**Crystals of space group P-3m1 that contain sulfur: Young's modulus and effective hole mass**

This table lists the Young's modulus and effective hole mass of 6 crystals of space group P-3m1 that contain sulfur, calculated with PBEsol in GPAW 26.7.0.

```
crystal	Young's modulus (GPa)	hole mass (mₑ)
Ba3As2S8	45.1	0.64
LiSbS2	66.1	0.66
LiGaS2	89.5	0.52
NaIrS2	103.7	0.89
KIrS2	106.1	0.91
LiIrS2	114.5	0.74
```

Values of the effective hole mass lie between 0.52 mₑ, for LiGaS2, and 0.91 mₑ, for KIrS2. As a tendency, the Young's modulus is higher for crystals whose effective hole mass is larger. Ba3As2S8 and LiGaS2 run against the tendency: with an effective hole mass of 0.64 mₑ against 0.52 mₑ, Ba3As2S8 has the larger effective hole mass, whereas its Young's modulus, 45.1 GPa against 89.5 GPa, is lower. Of the crystals listed, 3 contain iridium. Their mean effective hole mass is 0.85 mₑ, against 0.61 mₑ for the remainder. Moving down the group gives an effective hole mass that increases without exception: LiIrS2 0.74 mₑ, NaIrS2 0.89 mₑ, KIrS2 0.91 mₑ.